For 16 crystals of space group Imm2 we computed the density and volume per atom at the Tersoff level in LAMMPS. The results are given in the following table. The mean atomic mass is not a calculated result. It follows directly from the formula.

| crystal | density (g/cm³) | mean atomic mass (u) | volume per atom (Å³) |
|---|---|---|---|
| Si2C | 2.99 | 22.7 | 12.603 |
| Si3C | 2.75 | 24.1 | 14.509 |
| SiGe2 | 4.42 | 57.8 | 21.711 |
| Si5Ge | 2.89 | 35.5 | 20.436 |
| Si9Ge5 | 3.49 | 44.0 | 20.911 |
| SiC3 | 3.16 | 16.0 | 8.415 |
| SiGe3 | 4.65 | 61.5 | 21.939 |
| Si9C | 2.49 | 26.5 | 17.625 |
| SiGe9 | 5.07 | 68.2 | 22.346 |
| Si2Ge | 3.42 | 42.9 | 20.848 |
| Si9Ge | 2.66 | 32.5 | 20.276 |
| Si3Ge2 | 3.63 | 45.9 | 21.018 |
| SiGe5 | 4.89 | 65.2 | 22.162 |
| Si3Ge | 3.16 | 39.2 | 20.641 |
| Si7Ge3 | 3.31 | 41.4 | 20.766 |
| Si11Ge3 | 3.04 | 37.6 | 20.553 |

For the volume per atom, the range runs from 8.415 Å³ for SiC3 up to 22.346 Å³ for SiGe9. If we rank the crystals by volume per atom and then by mean atomic mass, we get the same list both times. The mean volume per atom is 13.288 Å³ for the group of 4 crystals that contain carbon, against 21.134 Å³ outside that group.